**Crystals that contain indium and their volume per atom and density**

This table holds the volume per atom and density of 15 crystals that contain indium. The numbers come from r2SCAN calculations run in the unnamed plane-wave code. The column with mean atomic mass is not a result of the calculations. It follows directly from the formula. Some of these crystals are known only on paper. These calculations do not tell us which ones can be made.

| crystal | structure | volume per atom (Å³) | mean atomic mass (u) | density (g/cm³) |
|---|---|---|---|---|
| YIn2Cu3O6 | C2/m | 14.2 | 50 | 5.88 |
| InAlN2 | P4/nmm | 10.7 | 42 | 6.60 |
| Ga3In3Sb2As2P2 | Pmm2 | 26.6 | 84 | 5.24 |
| Al5In2AsP6 | Cm | 22.2 | 45 | 3.34 |
| Al2In2PN3 | Cm | 15.1 | 45 | 4.90 |
| Al2GaInO6 | P-6m2 | 10.8 | 33 | 5.12 |
| In2Pd | antifluorite | 21.8 | 112 | 8.54 |
| GaIn2As2N | P3m1 | 22.2 | 77 | 5.78 |
| InWO4 | Cmmm | 12.0 | 60 | 8.34 |
| K3In3Bi2 | P-6m2 | 38.0 | 110 | 4.81 |
| Ga4In4As3P5 | Amm2 | 23.8 | 70 | 4.87 |
| GaIn3As4 | Cm | 27.0 | 89 | 5.49 |
| In2Se3 | C2/m | 27.5 | 93 | 5.63 |
| Sc2InN3 | I4/mmm | 11.8 | 41 | 5.78 |
| Ga3InP4 | P-43m | 21.6 | 56 | 4.31 |

The volume per atom spans from 10.7 Å³ for InAlN2 to 38.0 Å³ for K3In3Bi2. Compare the mean atomic mass and volume per atom columns. Mostly, where the mean atomic mass is higher, the volume per atom is larger too. The trend is not strict. For In2Pd the mean atomic mass is 112 u, for Ga3In3Sb2As2P2 it is 84 u. So In2Pd has the higher mean atomic mass. But the volume per atom of In2Pd (21.8 Å³) is smaller than that of Ga3In3Sb2As2P2 (26.6 Å³).